I used Quantum ESPRESSO 7.5 with PBEsol to calculate the defect formation energy and maximum gap near the Fermi level for 13 hydrogen interstitials. The table gives the values I obtained.

| crystal | crystal structure | defect | defect formation energy (eV) | max. gap near the Fermi level (eV) |
|---|---|---|---|---|
| V3Ga3N8 | Pm | H interstitial, cell of 29 atoms | −0.598 | 0.73 |
| Ga3InB2P6 | P3m1 | H interstitial, cell of 37 atoms | −0.060 | 0.26 |
| ZrTi3O8 | Cm | H interstitial, cell of 37 atoms | 0.302 | 2.61 |
| NbAlPb2O6 | Pmm2 | H interstitial, cell of 31 atoms | 1.017 | 1.30 |
| CaMg2Bi2 | P-3m1 | H interstitial, cell of 31 atoms | 1.071 | 0.54 |
| CrF3 | R-3c | H interstitial, cell of 33 atoms | 1.108 | 0.87 |
| AlGaIn2O6 | R3 | H interstitial, cell of 41 atoms | 1.178 | 2.02 |
| Al2GaInSb4 | Pmm2 | H interstitial, cell of 33 atoms | 1.300 | 0.32 |
| Zn2SiO4 | I-42d | H interstitial, cell of 29 atoms | 1.709 | 2.63 |
| Zr3HfO8 | I-42m | H interstitial, cell of 25 atoms | 2.625 | 3.82 |
| Al3GaO6 | Pm | H interstitial, cell of 31 atoms | 2.677 | 3.24 |
| GaN | wurtzite | H interstitial, +1% biaxial strain in the (0001) plane, cell of 37 atoms | 2.689 | 1.81 |
| GaBO3 | R-3c | H interstitial, cell of 41 atoms | 2.871 | 4.13 |

- The maximum gap near the Fermi level ranges from 0.26 eV for the H interstitial in Ga3InB2P6 to 4.13 eV for the H interstitial in GaBO3.
- As far as I can see, the maximum gap near the Fermi level tends to be larger where the defect formation energy is higher, with some exceptions.
- An example that breaks the pattern is the H interstitial in Al2GaInSb4 compared with the H interstitial in ZrTi3O8. Its defect formation energy (1.300 eV) is higher than that of the H interstitial in ZrTi3O8 (0.302 eV), and still its maximum gap near the Fermi level (0.32 eV) is smaller than the 2.61 eV of the H interstitial in ZrTi3O8.
- The comparison of the H interstitial in GaN with the H interstitial in Zn2SiO4 breaks the tendency too: the H interstitial in GaN has a higher defect formation energy, 2.689 eV rather than 1.709 eV, but a maximum gap near the Fermi level that is smaller, 1.81 eV rather than 2.63 eV.
- For the 7 crystals that contain oxygen, I got a mean maximum gap near the Fermi level of 2.82 eV, compared with 0.76 eV for all other crystals in the table.

The defects are neutral, and their energies are for atoms exchanged with the pure elements.